Mean nearest-neighbour distance and density of crystals of three elements

Here we list mean nearest-neighbour distance and density for 14 crystals of three elements. The calculations used r2SCAN-L and were run in VASP 6.6.1. The mean atomic mass is given by the formula of each crystal. It is not a result of the calculations.

```json
[
  {"crystal": "ZnBeO2", "structure": "I-42d", "mean atomic mass (u)": 27, "mean nearest-neighbour distance (Å)": 1.74, "density (g/cm³)": 4.9},
  {"crystal": "W3PN2", "structure": "R32", "mean atomic mass (u)": 102, "mean nearest-neighbour distance (Å)": 2.20, "density (g/cm³)": 14.0},
  {"crystal": "ZnSiO3", "structure": "R-3", "mean atomic mass (u)": 28, "mean nearest-neighbour distance (Å)": 1.82, "density (g/cm³)": 5.2},
  {"crystal": "BaMoO3", "structure": "cubic perovskite", "mean atomic mass (u)": 56, "mean nearest-neighbour distance (Å)": 2.19, "density (g/cm³)": 7.0},
  {"crystal": "Si3GeO8", "structure": "Cmmm", "mean atomic mass (u)": 24, "mean nearest-neighbour distance (Å)": 1.78, "density (g/cm³)": 4.8},
  {"crystal": "AlCuTe2", "structure": "I-42d", "mean atomic mass (u)": 86, "mean nearest-neighbour distance (Å)": 2.60, "density (g/cm³)": 5.2},
  {"crystal": "Ca2SeS", "structure": "R-3m", "mean atomic mass (u)": 48, "mean nearest-neighbour distance (Å)": 2.88, "density (g/cm³)": 3.3},
  {"crystal": "ZrTiO2", "structure": "P321", "mean atomic mass (u)": 43, "mean nearest-neighbour distance (Å)": 2.11, "density (g/cm³)": 6.1},
  {"crystal": "Ca2MgS3", "structure": "Cc", "mean atomic mass (u)": 33, "mean nearest-neighbour distance (Å)": 2.53, "density (g/cm³)": 2.0},
  {"crystal": "VMoN2", "structure": "P312", "mean atomic mass (u)": 44, "mean nearest-neighbour distance (Å)": 2.10, "density (g/cm³)": 7.7},
  {"crystal": "ZrNbN2", "structure": "P4/mmm", "mean atomic mass (u)": 53, "mean nearest-neighbour distance (Å)": 2.25, "density (g/cm³)": 7.7},
  {"crystal": "Pb2TeSe", "structure": "Pmma", "mean atomic mass (u)": 155, "mean nearest-neighbour distance (Å)": 3.21, "density (g/cm³)": 7.8},
  {"crystal": "Al2InAs3", "structure": "P3m1", "mean atomic mass (u)": 66, "mean nearest-neighbour distance (Å)": 2.48, "density (g/cm³)": 4.4},
  {"crystal": "HfMoN2", "structure": "P312", "mean atomic mass (u)": 76, "mean nearest-neighbour distance (Å)": 2.23, "density (g/cm³)": 11.4}
]
```

The largest mean nearest-neighbour distance belongs to Pb2TeSe (3.21 Å). The smallest mean nearest-neighbour distance belongs to ZnBeO2 (1.74 Å). As a rule of thumb, a higher mean atomic mass comes with a larger mean nearest-neighbour distance in this table. Some crystals do not follow it. The trend does not hold for W3PN2 and Ca2SeS. Mean atomic mass: 102 u for W3PN2, 48 u for Ca2SeS. Mean nearest-neighbour distance: 2.20 Å for W3PN2, 2.88 Å for Ca2SeS. So W3PN2 has the higher mean atomic mass, but its mean nearest-neighbour distance is smaller.